## Computed density and mean nearest-neighbour distance of crystals that contain arsenic

The table lists the density and mean nearest-neighbour distance of 19 crystals that contain arsenic, calculated with revTPSS in VASP 6.6.1. Unlike the other columns, the mean atomic mass was derived from the formula rather than calculated.

<table>
<tr><th>crystal</th><th>density (g/cm³)</th><th>mean atomic mass (u)</th><th>mean nearest-neighbour distance (Å)</th></tr>
<tr><td>Ag3AsO4 (P-43n)</td><td>6.636</td><td>57.82</td><td>1.9686</td></tr>
<tr><td>Ag6SbAsO8 (P23)</td><td>6.781</td><td>60.74</td><td>2.0165</td></tr>
<tr><td>AlGa2AsN2 (P3m1)</td><td>5.168</td><td>44.89</td><td>2.0233</td></tr>
<tr><td>BAs (zinc blende)</td><td>5.196</td><td>42.87</td><td>2.0722</td></tr>
<tr><td>AlGaAsN (P-6m2)</td><td>4.640</td><td>46.41</td><td>2.2045</td></tr>
<tr><td>BAs (rock salt)</td><td>5.976</td><td>42.87</td><td>2.2837</td></tr>
<tr><td>Fe3As (Pm-3n)</td><td>8.495</td><td>60.61</td><td>2.3470</td></tr>
<tr><td>Al4AsP3 (Amm2)</td><td>2.705</td><td>34.47</td><td>2.3832</td></tr>
<tr><td>GaAlAs2 (P3m1)</td><td>4.471</td><td>61.64</td><td>2.4562</td></tr>
<tr><td>AlAs (zinc blende)</td><td>3.682</td><td>50.95</td><td>2.4622</td></tr>
<tr><td>Al4SbAs3 (P-43m)</td><td>3.847</td><td>56.81</td><td>2.5017</td></tr>
<tr><td>GaIn2As2P (I-4m2)</td><td>5.163</td><td>80.03</td><td>2.5240</td></tr>
<tr><td>TaWMoAs3 (P3m1)</td><td>11.682</td><td>114.25</td><td>2.5515</td></tr>
<tr><td>GaIn2As3 (I-4m2)</td><td>5.443</td><td>87.35</td><td>2.5644</td></tr>
<tr><td>ZrRuAs (P-62m)</td><td>9.147</td><td>89.07</td><td>2.5972</td></tr>
<tr><td>GaAs (NiAs type)</td><td>6.380</td><td>72.32</td><td>2.6619</td></tr>
<tr><td>SrPd2As2 (I4/mmm)</td><td>7.660</td><td>90.06</td><td>2.6956</td></tr>
<tr><td>Ta3As5 (Pmmm)</td><td>11.430</td><td>114.68</td><td>2.7126</td></tr>
<tr><td>AsTe (rock salt)</td><td>6.640</td><td>101.26</td><td>2.9366</td></tr>
</table>

In general, a higher mean atomic mass went together with a larger mean nearest-neighbour distance, although not in every case. Against this tendency, the mean atomic mass of Ag3AsO4 (57.82 u) exceeded that of Al4AsP3 (34.47 u), while the mean nearest-neighbour distance of Ag3AsO4, at 1.9686 Å, was smaller than that of Al4AsP3, at 2.3832 Å.